Crystals that contain strontium, calculated maximum atomic spin moment, formation energy and volume per atom

Values of maximum atomic spin moment, formation energy and volume per atom for 15 crystals that contain strontium follow. They were calculated with PBE+U in VASP. Mean atomic masses follow from the formulas, not from the calculations.

<table>
<tr><th>crystal</th><th>structure</th><th>max. spin moment of an atom (μB)</th><th>formation energy (eV/atom)</th><th>mean atomic mass (u)</th><th>volume per atom (Å³)</th></tr>
<tr><td>SrEu2Cd8Sn3</td><td>Pnnm</td><td>6.75</td><td>-0.34</td><td>117.6</td><td>27.32</td></tr>
<tr><td>Sr3EuTa2O9</td><td>P-3m1</td><td>6.69</td><td>-3.36</td><td>61.4</td><td>15.66</td></tr>
<tr><td>BaSrMn3F10</td><td>C2/m</td><td>4.67</td><td>-3.42</td><td>38.6</td><td>14.94</td></tr>
<tr><td>SrMnInF7</td><td>C2/c</td><td>4.66</td><td>-3.24</td><td>39.0</td><td>14.38</td></tr>
<tr><td>Sr2VFeO5</td><td>Fmm2</td><td>4.15</td><td>-2.63</td><td>40.2</td><td>14.20</td></tr>
<tr><td>SrMn2Fe2O8</td><td>R-3</td><td>4.13</td><td>-1.91</td><td>33.6</td><td>13.64</td></tr>
<tr><td>SrCrFeO4</td><td>Cmc2_1</td><td>4.11</td><td>-2.23</td><td>37.1</td><td>14.82</td></tr>
<tr><td>SrCo2Ge2O8</td><td>P1</td><td>3.04</td><td>-1.99</td><td>36.8</td><td>15.65</td></tr>
<tr><td>SrCo2Sn2O8</td><td>P1</td><td>3.02</td><td>-1.82</td><td>43.9</td><td>17.24</td></tr>
<tr><td>Sr2CrAlO5</td><td>Ima2</td><td>2.90</td><td>-3.07</td><td>37.1</td><td>13.35</td></tr>
<tr><td>Sr2CrAsO6</td><td>Fm-3m</td><td>2.85</td><td>-2.57</td><td>39.8</td><td>11.72</td></tr>
<tr><td>Sr2CaV2O6</td><td>Imm2</td><td>1.85</td><td>-2.88</td><td>37.6</td><td>13.92</td></tr>
<tr><td>Sr3V2WO9</td><td>P6_3/mmc</td><td>1.82</td><td>-2.84</td><td>46.2</td><td>13.23</td></tr>
<tr><td>Sr2Cd3Ni7O14</td><td>C2/m</td><td>1.30</td><td>-1.26</td><td>44.1</td><td>12.25</td></tr>
<tr><td>SrCa2V2O8</td><td>R-3m</td><td>0.00</td><td>-3.00</td><td>30.6</td><td>13.66</td></tr>
</table>

Of all entries, SrEu2Cd8Sn3 has the largest maximum atomic spin moment and SrCa2V2O8 the smallest maximum atomic spin moment, at 6.75 μB and 0.00 μB. Maximum atomic spin moment and volume per atom tend to rise together. The trend does not hold for SrMnInF7 and SrCo2Sn2O8. SrMnInF7 has the larger maximum atomic spin moment, 4.66 μB against 3.02 μB, but its volume per atom is smaller, 14.38 Å³ against 17.24 Å³. The maximum atomic spin moment hardly separates SrEu2Cd8Sn3 (6.75 μB) from Sr3EuTa2O9 (6.69 μB), while the volume per atom does, at 27.32 Å³ and 15.66 Å³. The mean maximum atomic spin moment is 2.99 μB among the 12 crystals that contain oxygen and 5.36 μB among the others. The calculations leave open whether every crystal here can be made. Some exist only on paper.